The values in the following table, the densities of 6 crystals that contain tellurium, were obtained from PBE calculations in the unnamed code. Only the mean atomic mass is not a calculated result. It is obtained from the formula.

```
crystal    structure  density (g/cm³)  mean atomic mass (u)
BiTe              Cm             8.42                 168.3
Hf4Te         P6/mmm             8.26                 168.3
MoTe5         P4/mmm             6.20                 122.3
HfMoTe6        Fm-3m             5.27                 130.0
ScBiTe3       P4/mmm             5.23                 127.3
ZnBe2Te4S       Pmm2             5.11                  78.2
```

The highest density belongs to BiTe (8.42 g/cm³) and the lowest to ZnBe2Te4S (5.11 g/cm³). On the whole, the mean atomic mass is higher where the density is higher, although the rule is not strict. One exception is MoTe5, which has a higher density than HfMoTe6 (6.20 g/cm³ against 5.27 g/cm³) but a lower mean atomic mass (122.3 u against 130.0 u). Although the atoms of HfMoTe6 are heavier, it is the less dense of the two, because they take up more room: 40.98 Å³ per atom against 32.78 Å³ for MoTe5. Since density is the mean atomic mass divided by the volume per atom, the larger volume outweighs the heavier mass. PBE usually gives volumes slightly larger than measured, and so densities slightly too low.